# Maximum atomic spin moment and gap between filled and empty levels for a set of point defects in crystals that contain gallium

This table holds calculated maximum atomic spin moment and gap between filled and empty levels for 10 point defects in crystals that contain gallium. The method is HSEsol, the unnamed program. Relaxation of the structures was done separately, with PBEsol.

```
crystal,crystal structure,defect,max. spin moment of an atom (μB),gap between filled and empty levels (eV)
GaAlN2,Cm,"Cd-doped, cell of 36 atoms",0.238,0.0
ZnGa2O4,spinel,"Ga vacancy, cell of 27 atoms",0.433,0.0
AlGa2P3,P3m1,"Pb-doped, cell of 36 atoms",0.103,0.0
GaAlSb2,R3m,"Ti-doped, cell of 28 atoms",0.860,0.0
ScAl3Ga2N6,Cm,"Ga vacancy (site 1 of 2), cell of 35 atoms",0.539,0.8
Mg2VGaP4,I-4,"Ga vacancy, cell of 31 atoms",1.116,0.7
YAlGaInO6,R3,"Sn-doped, cell of 40 atoms",0.174,0.7
LuAlGa2O6,R3,"Zn-doped, cell of 40 atoms",0.127,0.0
AlGaO3,R-3,"Co-doped, cell of 40 atoms",3.016,0.0
Rb4VGaF12,P-3m1,"F vacancy (1-fold site), cell of 35 atoms",0.729,0.4
```

Sorting by gap between filled and empty levels leaves the maximum atomic spin moment without any clear pattern. The maximum atomic spin moment is largest for Co-doped AlGaO3 and smallest for Pb-doped AlGa2P3, at 3.016 μB and 0.103 μB.